### Calculated ionisation energy, minimum direct gap, surface energy relative to the bulk and H2 and electron affinity for films with (100) faces

Listed below are 6 films with (100) faces together with their ionisation energy, minimum direct gap, surface energy relative to the bulk and H2 and electron affinity, as obtained from calculations with PBEsol in GPAW.

| crystal | crystal structure | film | ionisation energy (eV) | minimum direct gap (eV) | surface energy against bulk and H2 (J/m²) | electron affinity (eV) |
|---|---|---|---|---|---|---|
| SiGe2(100) | C2/m | 17.8 Å, H-capped | 4.3 | 0.76 | 0.3 | 3.59 |
| SiGe(100) | C2/m | 12.8 Å, H-capped | 4.5 | 0.80 | 0.2 | 3.72 |
| GeSiC2(100) | P-4m2 | 11.0 Å, H-capped | 4.7 | 1.86 | -0.2 | 2.94 |
| Si3Ge(100) | C2/m | 6.3 Å, H-capped | 4.8 | 1.32 | 0.2 | 3.53 |
| Si2Sn(100) | Imma | 4.0 Å, H-capped | 4.9 | 1.33 | 0.2 | 3.52 |
| Ge(100) | P4_32_12 | 11.9 Å, H-capped | 4.9 | 0.94 | 0.5 | 3.98 |

Among the entries, GeSiC2(100) has the largest minimum direct gap, at 1.86 eV, and SiGe2(100) has the smallest minimum direct gap, at 0.76 eV. Ordering the crystals by minimum direct gap shows that the electron affinity mostly runs the other way. Those with a larger minimum direct gap usually have a smaller electron affinity. A counterexample is provided by Ge(100) and SiGe2(100). The former has the larger minimum direct gap, 0.94 eV as opposed to 0.76 eV, but the larger electron affinity, 3.98 eV as opposed to 3.59 eV.